Log entry: band gaps of crystals of space group P-4m2 that contain sulfur

I calculated the band gaps of 6 crystals of space group P-4m2 that contain sulfur with SCAN in VASP, and the table below lists the results. Geometries: relaxed earlier with r2SCAN, then kept fixed for these calculations. Mean atomic masses follow from the formulas alone.

| crystal | band gap (eV) | mean atomic mass (u) |
|---|---|---|
| Hg2TeS | 0.000 | 140 |
| ZrTiS4 | 0.507 | 45 |
| TiSnS4 | 0.644 | 49 |
| ZnPbS2 | 0.855 | 84 |
| Cd2SeS | 1.123 | 84 |
| CdZnS2 | 1.866 | 60 |

The band gap of CdZnS2, 1.866 eV, is the largest band gap here, while that of Hg2TeS, 0.000 eV, is the smallest band gap. In these crystals the mean atomic mass and the band gap look unrelated.